The table lists the calculated density of states near the Fermi level and maximum atomic spin moment of 7 crystals that contain carbon, obtained with LDA (VWN) in FLEUR MaX-R8.1. Structural relaxation was carried out beforehand with PBEsol. The mean atomic mass is not computed but derived from the chemical formula.

```
crystal             mean atomic mass (u)  DOS within 0.2 eV of the Fermi level (states/eV per atom)  max. spin moment of an atom (μB)
Ta2CrC3 (P-3m1)                       75                                                       0.50                               1.4
Mn6InSnC2 (P4/mmm)                    59                                                       0.81                               1.2
Mn6GaSnC2 (P4/mmm)                    54                                                       0.80                               1.1
Mn6SiSnC2 (P4/mmm)                    50                                                       0.73                               0.9
Mn6AlSnC2 (P4/mmm)                    50                                                       0.77                               1.1
AlFe3C (Pm-3m)                        41                                                       1.17                               0.5
TiVCN (P3m1)                          31                                                       0.96                               0.0
```

The maximum atomic spin moment ranges from 0.0 μB for TiVCN to 1.4 μB for Ta2CrC3. As a tendency, a larger maximum atomic spin moment is found together with a higher mean atomic mass. The mean maximum atomic spin moment is 1.1 μB for the 4 crystals that contain tin and 0.6 μB for the others. Whether every crystal listed can be synthesized is not established by these calculations. Some are known only on paper.